# Summary of density, mean nearest-neighbour distance and band gap for crystals of three elements

Listed below are 13 crystals of three elements together with their density, mean nearest-neighbour distance and band gap. These values were obtained from rev-vdW-DF2 calculations in Quantum ESPRESSO. It should be kept in mind that the mean atomic mass follows from the composition and was not calculated.

```
crystal                   density (g/cm³)  mean atomic mass (u)  mean nearest-neighbour distance (Å)  band gap (eV)
AgPO3 (R3m)                         4.535                  37.4                               1.6949            1.2
MgPbO2 (P4/nmm)                     5.984                  65.9                               2.1644            1.8
KZnF3 (cubic perovskite)            3.952                  32.3                               2.2083            3.7
WSeS (R3m)                          8.440                  98.3                               2.4603            0.9
AlInSe2 (Cm)                        4.571                  74.9                               2.4856            1.1
PtSnS4 (P3m1)                       5.800                  73.7                               2.4931            0.7
ReWSe4 (P-3m1)                      9.315                 114.3                               2.5342            0.0
HfSeS (R3m)                         6.800                  96.5                               2.6075            0.2
ReTeSe (P-6m2)                      9.506                 130.9                               2.6233            0.0
MoAsI (P-6m2)                       7.582                  99.3                               2.6821            0.0
IrTe6Cl3 (R-3c)                     5.983                 106.4                               2.7340            1.0
TaNbMo2 (P4/mmm)                   11.662                 116.4                               2.7815            0.0
SrSi2Pb2 (P-3m1)                    6.440                 111.6                               2.9401            0.0
```

As a rule, though not without exceptions, the crystals with the higher mean atomic mass are those with the smaller band gap. One exception is IrTe6Cl3, compared with HfSeS. Although the mean atomic mass of IrTe6Cl3 is higher (106.4 u against 96.5 u), its band gap (1.0 eV) is larger than that of HfSeS (0.2 eV).